### Calculated Young's modulus, volume per atom and bulk modulus of crystals of two elements

The table below lists the Young's modulus, volume per atom and bulk modulus of 10 crystals of two elements. All values were calculated with PET-OMat-S in UPET.

```
crystal   structure  Young's modulus (GPa)  volume per atom (Å³)  bulk modulus (GPa)
ScSb      rock salt                     82                  25.6                  64
Cu3Ag    Cu3Au type                    104                  13.3                 123
Hf2Ag          Cmmm                     78                  20.3                  99
SrCa           Pmma                     15                  48.3                  14
TaCu           C2/m                    135                  15.4                 180
NbW4           Fmmm                    298                  16.5                 268
Fe4Rh          R-3m                    185                  11.7                 122
TaC         WC type                    329                  11.6                 274
LaBi      rock salt                     58                  37.0                  46
Ti3Al8         C2/m                    163                  16.0                 103
```

The bulk modulus and the Young's modulus tend to go together in this table: a higher bulk modulus usually comes with a higher Young's modulus. Compare Cu3Ag with Ti3Al8. Although Cu3Ag has the higher bulk modulus (123 GPa versus 103 GPa), its Young's modulus of 104 GPa is lower than the 163 GPa of Ti3Al8. TaC has the highest Young's modulus in the table (329 GPa), and SrCa the lowest (15 GPa).